Electron affinity and minimum direct gap of films with (010) faces

The table we put together listed the electron affinity and minimum direct gap of 10 films with (010) faces, all calculated with HSE06 in VASP. Before any of this, the crystal structures had been relaxed with PBE.

| crystal | crystal structure | film | electron affinity (eV) | minimum direct gap (eV) |
|---|---|---|---|---|
| Ge2SnTe3(010) | Cm | 6.5 Å | 4.2 | 1.083 |
| Al2CO(010) | Ima2 | 7.8 Å | 3.3 | 1.498 |
| Sc4AlInN6(010) | Cmmm | 20.2 Å | 2.9 | 1.507 |
| Al4SbAsP2(010) | Cm | 10.1 Å | 4.3 | 1.559 |
| In3AsP2(010) | Imm2 | 6.4 Å | 4.3 | 1.579 |
| Sc2Se3(010) | Pnma | 7.6 Å | 4.2 | 2.502 |
| HfPbS3(010) | Pnma | 5.7 Å | 3.8 | 2.655 |
| Si3Ge(010) | P2_1/m | 7.8 Å, H-capped | 2.9 | 2.689 |
| Mg2ZnCdO4(010) | Cm | 8.4 Å | 3.6 | 3.073 |
| HfTiO4(010) | P2/c | 11.2 Å | 3.9 | 4.940 |

Here electron affinity did not follow minimum direct gap in either direction in any clear way. The minimum direct gap alone did not settle the electron affinity. HfPbS3(010) at 2.655 eV and Si3Ge(010) at 2.689 eV were close in minimum direct gap, yet their electron affinities were 3.8 eV and 2.9 eV.